The table lists the calculated change in volume per atom and distance to the site's neighbours of 10 point defects in crystals that contain titanium, obtained with PET-OMat-S+D3(BJ) in UPET.

```
crystal    crystal structure                                                             defect  change in volume (%)  mean distance to neighbours (Å)
TiSn2S6                P-3m1                                          V-doped, cell of 36 atoms                  -0.4                           2.4200
HfTi2VO8                  P2                                         Sb-doped, cell of 48 atoms                   0.0                           2.0050
HfTiS4                 P-3m1                                         Sc-doped, cell of 24 atoms                   1.7                           2.5420
TiSnPb2O6                R3m                                         Sb-doped, cell of 30 atoms                   1.1                           2.1055
Li4ZrTiO6                 C2                                                           8.33% Mg                   0.6                           2.0995
TiO2                      C2                                                             25% Al                   1.8                           1.7616
SrTiO3      cubic perovskite                                          F-doped, cell of 40 atoms                   0.5                           2.0730
ZrTiO4                 I-4m2  Sc-doped, −1% biaxial strain in the (001) plane, cell of 30 atoms                   1.5                           2.0821
Hf3TiO8                I-42m                                         La-doped, cell of 24 atoms                   6.0                           2.3617
TiPtSn          half-Heusler                                          V-doped, cell of 24 atoms                  -0.5                           2.6461
```

Across the table, the distance to the site's neighbours gives no clear indication of the change in volume per atom. Among these crystals, V-doped TiPtSn has the largest distance to the site's neighbours, at 2.6461 Å, and TiO2 with 25% Al the smallest distance to the site's neighbours, at 1.7616 Å.